## Calculated formation energy and volume per atom for crystals of space group P3m1

Each row is one of 15 crystals of space group P3m1. The columns give formation energy and volume per atom. Every value was calculated with PET-OMat-S, using UPET.

| crystal | formation energy (eV/atom) | volume per atom (Å³) |
|---|---|---|
| Cs5Ag3 | 0.08 | 68.5 |
| HgZnTe2 | −0.29 | 33.1 |
| Mg3TeSe2 | −1.11 | 29.3 |
| Mg2SbCl | −0.86 | 27.9 |
| MnCuSe2 | −0.29 | 22.4 |
| In3NiPd | −0.30 | 19.5 |
| NiPd2IrSi2 | −0.50 | 14.4 |
| NiRhRu | 0.09 | 13.0 |
| Co2NCl | −0.02 | 12.9 |
| Co5CuPt2 | 0.03 | 12.5 |
| ZrHfCN | −1.27 | 12.4 |
| CrWPN | −0.30 | 11.4 |
| HfTaVC3 | −0.69 | 10.9 |
| Co10NiCu | 0.02 | 10.9 |
| Al2InBN4 | −0.65 | 10.7 |

No crystal here exceeds Cs5Ag3 in volume per atom, at 68.5 Å³. None falls below Al2InBN4, at 10.7 Å³. No clear trend links the volume per atom to the formation energy here. By volume per atom, Co10NiCu and Al2InBN4 are almost equal, at 10.9 Å³ and 10.7 Å³. By formation energy, they are not, at 0.02 eV/atom and −0.65 eV/atom.